**Crystals that contain indium: electronic permittivity and Young's modulus**

We report electronic permittivity and Young's modulus of 8 crystals that contain indium, all computed with r2SCAN using the unnamed code.

```
crystal           electronic relative permittivity  Young's modulus (GPa)
YSc4InN6 (Cm)                                 8.77                 328.94
Sc2InN3 (P-3m1)                               8.38                 323.07
YSc2In2N5 (Imm2)                              8.35                 291.42
Sc3AlGaInN6 (Cm)                              8.02                 326.31
ZnIn2Se4 (I-4)                                6.76                  48.94
InAgS2 (R-3m)                                 6.26                  55.71
TaInO4 (P2/c)                                 4.49                 201.85
Sc2AlInO6 (R3)                                4.09                 229.42
```

YSc4InN6 has the highest Young's modulus (328.94 GPa), ZnIn2Se4 the lowest (48.94 GPa). A higher electronic permittivity tends to go with a higher Young's modulus. The trend does not hold for ZnIn2Se4 and Sc2AlInO6: with a higher electronic permittivity (6.76 against 4.09), ZnIn2Se4 has a lower Young's modulus (48.94 GPa against 229.42 GPa).